Calculated minimum direct gap and effective electron mass for crystals that contain aluminium

For 18 crystals that contain aluminium, the minimum direct gap and effective electron mass given here come from r2SCAN calculations run in GPAW. The crystal structures were relaxed beforehand with PBE. The mean atomic mass is not a calculated result but follows from the formula.

| crystal | structure | mean atomic mass (u) | minimum direct gap (eV) | electron mass (mₑ) |
|---|---|---|---|---|
| Al4AsP3 | P-43m | 34 | 1.6 | 0.30 |
| AlGa2As2P | I-4m2 | 58 | 1.6 | 0.10 |
| AlBi3O6 | R3 | 75 | 2.8 | 1.41 |
| ScAlGa2O6 | R3 | 31 | 4.4 | 0.37 |
| AlGa2As2P | P3m1 | 58 | 1.2 | 0.10 |
| AlIn2N3 | P-3m1 | 50 | 1.4 | 0.14 |
| AlAgO2 | R-3m | 42 | 3.4 | 0.49 |
| Al3GaIn2N6 | P31m | 39 | 1.9 | 0.20 |
| Be2AlN2Cl | P-6m2 | 18 | 2.7 | 0.56 |
| Al4Sb3As | P-4m2 | 69 | 1.3 | 0.18 |
| YScAlN3 | P3m1 | 34 | 2.0 | 0.32 |
| YAlN2 | P3m1 | 36 | 3.0 | 0.32 |
| ScAl5N6 | R3 | 22 | 4.5 | 0.91 |
| AlGa2InO6 | R3 | 38 | 3.2 | 0.25 |
| AlGaSbP | Cm | 62 | 0.9 | 0.19 |
| Sc3AlO6 | R3 | 26 | 5.0 | 2.54 |
| Al2Ga3InP6 | Pm | 47 | 1.8 | 0.31 |
| LaAlO3 | cubic perovskite | 43 | 4.1 | 0.55 |

The minimum direct gap ranges from 0.9 eV for AlGaSbP to 5.0 eV for Sc3AlO6. In general, the effective electron mass is larger where the minimum direct gap is larger. Compare ScAlGa2O6 with AlBi3O6: the minimum direct gap is 4.4 eV against 2.8 eV, while the effective electron mass is 0.37 mₑ against 1.41 mₑ, so the effective electron mass of ScAlGa2O6 is smaller despite its larger minimum direct gap. AlGa2As2P (I-4m2) and AlGaSbP likewise break the trend. The minimum direct gap of AlGa2As2P (I-4m2) is larger, at 1.6 eV compared with 0.9 eV, whereas its effective electron mass is smaller: 0.10 mₑ against 0.19 mₑ for AlGaSbP. For the 6 crystals that contain oxygen, the mean minimum direct gap comes to 3.8 eV, while the other crystals give 2.0 eV.